**Calculated elastic constant C11, Fermi velocity and shear modulus of crystals with the Heusler structure that contain copper**

This exercise uses 12 crystals with the Heusler structure that contain copper. Their elastic constant C11, Fermi velocity and shear modulus come from calculations with PBEsol in the unnamed plane-wave code.

| crystal | C11 (GPa) | mean Fermi velocity (×10⁵ m/s) | shear modulus (GPa) |
|---|---|---|---|
| TiTaCu2 | 187.7 | 2.077 | 28.6 |
| TaCuRu2 | 306.9 | 3.034 | 80.3 |
| MgScCu2 | 122.8 | 5.042 | 41.0 |
| LuYCu2 | 133.1 | 5.354 | 40.9 |
| In2CoCu | 149.0 | 5.457 | 37.5 |
| Al2CoCu | 203.3 | 5.606 | 70.4 |
| YInCu2 | 143.0 | 6.844 | 43.0 |
| ZrAlCu2 | 187.9 | 7.181 | 52.1 |
| Al2CuIr | 204.1 | 8.128 | 50.8 |
| Al2CuRh | 197.5 | 8.516 | 55.0 |
| Al2NiCu | 192.2 | 10.219 | 66.6 |
| AlCu2Ag | 139.8 | 12.488 | 24.2 |

Of all the crystals, AlCu2Ag has the highest Fermi velocity. It is 12.488 ×10⁵ m/s. At the other end stands TiTaCu2, with 2.077 ×10⁵ m/s. Compare the elastic constant C11 with the Fermi velocity. No clear pattern appears. A similar elastic constant C11 does not mean a similar Fermi velocity. TiTaCu2 and ZrAlCu2 show this. Their elastic constant C11 values are 187.7 GPa and 187.9 GPa. Their Fermi velocity values are 2.077 ×10⁵ m/s and 7.181 ×10⁵ m/s. The mean Fermi velocity is 8.690 ×10⁵ m/s for the 6 crystals that contain aluminium. For the others it is 4.635 ×10⁵ m/s.